**Band gaps for crystals that contain scandium**

The table lists band gaps for 9 crystals that contain scandium, calculated with rev-vdW-DF2 in CP2K 2026.2. Before these calculations, each structure was relaxed with PBEsol. The mean atomic mass is derived from the formula alone.

```
crystal             band gap (eV)  mean atomic mass (u)
LaScB6C6 (R3m)              0.000                  22.9
Sc2Si2O7 (C2/m)             4.403                  23.5
Sc4AlN5 (I4/m)              0.272                  27.7
ScAl3 (Cu3Au type)          0.000                  31.5
Sc2InBN4 (P2/m)             0.313                  33.9
Sc2AlInN4 (P2/m)            1.428                  36.0
ScAl (Fd-3m)                0.000                  36.0
ScAlIn2N4 (Cmmm)            1.005                  44.7
ScAuGe (P6_3mc)             0.000                 104.9
```

No clear link between band gap and mean atomic mass appears here. Some of these crystals exist only on paper, and calculations like these do not show which can be made.